### Computed values of formation energy and mean nearest-neighbour distance for crystals that contain titanium

For 10 crystals that contain titanium, the formation energy and mean nearest-neighbour distance were calculated with MACE-MPA-0, using MACE, and the results are collected in the following table.

```
crystal      structure  formation energy (eV/atom)  mean nearest-neighbour distance (Å)
Hf3TiO8           Amm2                      −3.509                                 2.00
ZrTi3O8           C222                      −3.265                                 1.96
Sr4MgTi3O10         Cm                      −3.011                                 2.10
TiNbO4            Cmmm                      −2.887                                 2.01
Hf3TiN4           Pmmm                      −1.802                                 2.22
HfTi3N4         P4/mmm                      −1.777                                 2.10
TiCuS2            R-3m                      −0.888                                 2.24
Ti6AlSiC4        P-6m2                      −0.845                                 2.22
Hf2TiNiSi4          Pm                      −0.602                                 2.47
TiNb2Co8Mo       P-4m2                      −0.141                                 2.49
```

A tendency can be seen in the table: where the mean nearest-neighbour distance is larger, the formation energy is usually higher too. An exception to this is found in Hf3TiO8 and ZrTi3O8. The mean nearest-neighbour distance of Hf3TiO8 is larger (2.00 Å against 1.96 Å), yet its formation energy is lower, at −3.509 eV/atom compared with −3.265 eV/atom.

The table may be divided into the 4 crystals that contain oxygen and the others. The mean formation energy is −3.168 eV/atom in the first group and −1.009 eV/atom in the second. Of the crystals listed, TiNb2Co8Mo has the highest formation energy (−0.141 eV/atom), while Hf3TiO8 has the lowest formation energy (−3.509 eV/atom).